The table holds calculated density and lattice parameter a for 12 crystals of space group Pm-3m that contain phosphorus. The method was PET-MAD-S 1.6, and the program was UPET 0.3.1.

```
crystal,density (g/cm³),a (Å)
Lu4Bi3P,10.40,6.0073
GaIn3P4,5.63,5.4138
Ca3PF3,2.35,5.2777
Lu4Sb3P,8.81,5.9126
Y4PS3,4.66,5.5629
La3AlP,4.62,5.5450
Lu4As3P,8.90,5.6275
Y3ScP4,4.10,5.6080
Y4PTe3,5.78,6.0458
Y4PSe3,5.48,5.7383
Ga3InP4,5.21,5.2255
Y3TlP4,5.31,5.7097
```

Sort the crystals by lattice parameter a. The density then mostly grows as well. So a larger lattice parameter a tends to mean a higher density. Compare Y3ScP4 and GaIn3P4. The lattice parameter a is larger for Y3ScP4, 5.6080 Å against 5.4138 Å. Still, the density of Y3ScP4 is lower, 4.10 g/cm³ against 5.63 g/cm³. Of all the crystals, Y4PTe3 has the largest lattice parameter a. It is 6.0458 Å. At the other end stands Ga3InP4, with 5.2255 Å. Lu4As3P and Y3ScP4 are almost alike in lattice parameter a, with 5.6275 Å and 5.6080 Å. In density they are clearly apart, with 8.90 g/cm³ and 4.10 g/cm³.